The Young's modulus and Debye temperature of crystals that contain scandium

For 10 crystals that contain scandium, the Young's modulus and Debye temperature were calculated with PBE using the unnamed code, and the results are collected in the following table.

```
crystal      structure  Young's modulus (GPa)  elastic Debye temperature (K)
LuSc3Au4Sn4      P-43m                    112                         250.80
Lu3ScS4          Pm-3m                    119                         305.22
La2ScAlO6           R3                    128                         416.05
Sc3Ga2InN6          R3                    149                         478.22
ScTaO4            C2/c                    152                         422.64
Sc2CN             R-3m                    236                         697.59
ScAl2GaO6           R3                    257                         732.66
Sc3InN4         I4/mmm                    315                         709.27
Sc3AlN4           C2/m                    354                         878.86
Sc3Al2N5          Immm                    362                         903.94
```

As a rule, though not without exceptions, the crystals whose Young's modulus is higher are also those whose Debye temperature is higher. Not every pair follows this rule. With 152 GPa against 149 GPa, ScTaO4 has a higher Young's modulus than Sc3Ga2InN6, but its Debye temperature is lower: 422.64 K compared with 478.22 K.